### Calculated electron affinity, band gap and ionisation energy of films that contain hydrogen

The calculations used r2SCAN as implemented in VASP 6.6.1. They were carried out for 18 films that contain hydrogen. The table gives the resulting electron affinity, band gap and ionisation energy. Each crystal structure was first relaxed with PBEsol. The present values were calculated afterwards.

| crystal | crystal structure | film | electron affinity (eV) | band gap (eV) | ionisation energy (eV) |
|---|---|---|---|---|---|
| CsHF2(100) | I4/mcm | 6.1 Å | 0.71 | 7.321 | 8.0 |
| Li3Al3H2F10(110) | – | 9 Å, H at the surface | 1.61 | 6.342 | 8.0 |
| InHO2(100) | Pmn2_1 | 9.9 Å | 4.57 | 2.207 | 6.8 |
| AlH3(11-20) | R-3c | 6.6 Å | 3.75 | 2.870 | 6.6 |
| Sr2Ca2H7Br(010) | – | 14 Å, Br at the surface | 2.50 | 3.590 | 6.1 |
| AgHF2(11-20) | R-3m | 9.3 Å | 3.76 | 2.181 | 5.9 |
| Sr3H2F4(111) | – | 10 Å, H at the surface | 0.92 | 4.962 | 5.9 |
| LaAlH6(11-20) | R-3m | 9.7 Å | 2.96 | 2.573 | 5.5 |
| BaPbH2Cl2(100) | – | 9 Å, Pb at the surface | 2.57 | 2.569 | 5.1 |
| BaHCl(100) | – | 9 Å, Ba at the surface | 0.93 | 4.086 | 5.0 |
| YbH2(110) | Pnma | 5.9 Å | 1.48 | 3.196 | 4.7 |
| BaAlAgH6(110) | F-43m | 10.8 Å | 3.61 | 1.014 | 4.6 |
| PbHCl(11-20) | P6_3/mmc | 7.8 Å | 3.22 | 1.331 | 4.6 |
| Si2Ge2H(010) | – | 13 Å, H-capped, H at the surface | 3.83 | 0.698 | 4.5 |
| Ca2OsH6(111) | Fm-3m | 16.5 Å | 0.82 | 3.099 | 3.9 |
| BaH2(001) | Pnma | 3.9 Å | 0.99 | 2.921 | 3.9 |
| Ba2PtH6(110) | Cmce | 5.4 Å | 1.39 | 2.416 | 3.8 |
| CaH2(110) | fluorite | 17.1 Å | 2.06 | 0.892 | 3.0 |

- No crystal in the table exceeds the band gap of CsHF2(100), which is 7.321 eV. None falls below that of Si2Ge2H(010), which is 0.698 eV.
- The electron affinity and the band gap tend to move in opposite directions. This holds for most entries.
- An exception appears with AlH3(11-20) and CaH2(110). With 3.75 eV, AlH3(11-20) has the larger electron affinity, while CaH2(110) has 2.06 eV. The band gap of AlH3(11-20), 2.870 eV, is larger than the 0.892 eV of CaH2(110).